**Calculated volume per atom and density of crystals of three elements**

Here are 9 crystals of three elements with their volume per atom and density. Every value comes from a PBEsol calculation run in the unnamed code.

| crystal | volume per atom (Å³) | density (g/cm³) |
|---|---|---|
| HfGe2N4 (I-42d) | 11.506 | 7.83 |
| VGaSe4 (I-4) | 25.099 | 4.81 |
| Co3Ir2Si10 (C2/m) | 13.542 | 6.88 |
| Cd5HgTe6 (P3m1) | 34.242 | 6.18 |
| HfTi2O5 (Cm) | 11.567 | 6.36 |
| ZnCd3Se4 (P3m1) | 26.654 | 5.60 |
| Ni2TeSe (P-4m2) | 19.948 | 6.74 |
| ScHfN2 (P4/nmm) | 11.243 | 9.29 |
| Cd4PbS5 (C2/m) | 20.732 | 6.55 |

A higher density mostly comes with a smaller volume per atom. Not every crystal fits. Cd5HgTe6 has a density of 6.18 g/cm³ and VGaSe4 one of 4.81 g/cm³, so the density of Cd5HgTe6 is higher. Yet the volume per atom of Cd5HgTe6 is larger: 34.242 Å³ against 25.099 Å³.

The heavier atoms of Cd5HgTe6 settle the comparison with VGaSe4. They average 127 u, while those of VGaSe4 average 73 u. Because density equals mean atomic mass over volume per atom, this outweighs the larger volume per atom of Cd5HgTe6, and Cd5HgTe6 is the denser crystal. Cd5HgTe6 has the largest volume per atom in the table, at 34.242 Å³, and ScHfN2 the smallest, at 11.243 Å³.